This page lists the effective electron mass and minimum direct gap of 15 crystals that contain indium. I calculated all values with mBJ in VASP. Before these calculations, the structures had been relaxed with r2SCAN.

| crystal | structure | electron mass (mₑ) | minimum direct gap (eV) |
|---|---|---|---|
| Sc2GaInO6 | R3 | 0.54 | 5.216 |
| ScIn3O6 | Cm | 0.36 | 3.871 |
| YScIn2N4 | P2/m | 0.49 | 3.017 |
| ZrIn2PbO6 | R32 | 1.21 | 2.956 |
| Zn4AlInO7 | P6_3/mmc | 0.40 | 2.928 |
| YScIn4N6 | Cm | 0.42 | 2.480 |
| RbKInAgCl6 | F-43m | 0.41 | 2.465 |
| Rb2InAgCl6 | Fm-3m | 0.41 | 2.451 |
| YIn2N3 | C2/c | 0.20 | 2.037 |
| YSc2InN4 | Cmmm | 0.45 | 1.681 |
| InB5N6 | Cm | 0.70 | 1.505 |
| In4Te5O | Cm | 0.23 | 1.434 |
| GaInCu2O4 | C2/m | 0.56 | 1.069 |
| In3As2P | Cmc2_1 | 0.07 | 0.928 |
| In4AgAu3O8 | Imm2 | 0.47 | 0.736 |

Between minimum direct gap and effective electron mass there is no clear pattern in this table. Averaged over the 5 crystals that contain scandium, the minimum direct gap is 3.253 eV, against 1.851 eV for the rest.

Keep in mind that some of these crystals exist only on paper. Whether all of them can be made is not something these calculations show.